### Table of crystals that contain zirconium with formation energy, mean nearest-neighbour distance and density

The following table holds formation energy, mean nearest-neighbour distance and density of 19 crystals that contain zirconium, as computed with r2SCAN in VASP 6.6.1. We take the mean atomic mass from the formula, not from the calculations.

| crystal | formation energy (eV/atom) | mean nearest-neighbour distance (Å) | mean atomic mass (u) | density (g/cm³) |
|---|---|---|---|---|
| Zr10ZnCdPb6 (P-31m) | −0.40 | 2.911 | 129.6 | 9.60 |
| Zr4NiPt3Ge4 (R3m) | −1.05 | 2.607 | 108.3 | 9.51 |
| Zr2Pd12Si3Ge (P-6) | −0.63 | 2.594 | 89.8 | 9.86 |
| ZrHf3C3N (Pmmm) | −1.42 | 2.304 | 84.6 | 11.36 |
| Zr3HfSe4S4 (C2) | −1.55 | 2.527 | 74.7 | 4.90 |
| ZrRuSi (P-62m) | −1.00 | 2.579 | 73.5 | 7.68 |
| ZrHf2TiN4 (I-4m2) | −1.97 | 2.224 | 69.0 | 10.19 |
| Zr2TaC2N (I4/mmm) | −1.14 | 2.237 | 66.9 | 9.15 |
| ZrHfS4 (R-3m) | −1.49 | 2.549 | 66.3 | 5.69 |
| Zr3HfC2N2 (Pmm2) | −1.59 | 2.274 | 63.0 | 8.42 |
| Zr2HfTiN4 (P2/m) | −1.96 | 2.223 | 58.1 | 8.51 |
| ZrHfTi2Si6Ge2 (C2) | −0.45 | 2.608 | 56.6 | 6.02 |
| Zr3RuN4 (P-6m2) | −1.13 | 2.250 | 53.8 | 7.72 |
| ZrMoSi4 (Cmme) | −0.34 | 2.593 | 49.9 | 5.53 |
| ZrTiNb2N4 (R3m) | −1.56 | 2.189 | 47.6 | 7.35 |
| Zr3Ti5Si8 (Pm) | −0.84 | 2.520 | 46.1 | 4.82 |
| Zr2HfSiO8 (Pm) | −3.45 | 1.953 | 43.1 | 6.23 |
| ZrNbO4 (P-4m2) | −3.18 | 2.053 | 41.4 | 6.29 |
| MgZrN2 (P3m1) | −1.57 | 2.084 | 35.9 | 4.69 |

The formation energy is highest for ZrMoSi4 (−0.34 eV/atom) and lowest for Zr2HfSiO8 (−3.45 eV/atom). The formation energy and the mean nearest-neighbour distance tend to rise together here: a higher formation energy usually comes with a larger mean nearest-neighbour distance. Zr3RuN4 and Zr3HfSe4S4 do not fit the tendency. With the higher formation energy (−1.13 eV/atom against −1.55 eV/atom), Zr3RuN4 still has the smaller mean nearest-neighbour distance (2.250 Å against 2.527 Å). Averaged over the 3 crystals that contain germanium, the formation energy is −0.71 eV/atom, against −1.54 eV/atom for the rest.